The table lists distance to the site's neighbours and substitution energy for 12 point defects in crystals that contain tellurium, calculated with PBE in VASP.

```
crystal   crystal structure                             defect  mean distance to neighbours (Å)  substitution energy (eV)
LaSbTe               P4/nmm         Bi-doped, cell of 24 atoms                           3.3392                     0.183
NaBiTe2                R-3m         Pb-doped, cell of 28 atoms                           3.2400                     0.409
GeSb4Te4              P-3m1         Sn-doped, cell of 36 atoms                           3.1508                    -0.592
Cd3TeSe2              P-3m1         Bi-doped, cell of 24 atoms                           3.1180                     0.924
PbTe              rock salt         As-doped, cell of 32 atoms                           3.0896                     1.474
GaTe              NiAs type         Cd-doped, cell of 36 atoms                           3.0315                    -0.042
InSbTe3                   –  As-doped, sheet, cell of 20 atoms                           3.0192                     0.875
InAuTeSe                R3m         Hg-doped, cell of 28 atoms                           2.8755                     0.338
ZnCd2Te3               P3m1         Ga-doped, cell of 24 atoms                           2.8492                     0.742
NbTe2                     –  Ta-doped, sheet, cell of 36 atoms                           2.8069                     0.321
ZnCdTeSe                R3m         Cl-doped, cell of 28 atoms                           2.7922                     0.628
Ga7Te10                 R32         Sb-doped, cell of 34 atoms                           2.6760                     0.650
```

In this table, the substitution energy and the distance to the site's neighbours are not related in any clear way. Of all entries, As-doped PbTe has the highest substitution energy (1.474 eV) and Sn-doped GeSb4Te4 the lowest substitution energy (-0.592 eV). Here the defects carry no charge, and their energies refer to exchange of atoms with the pure elements.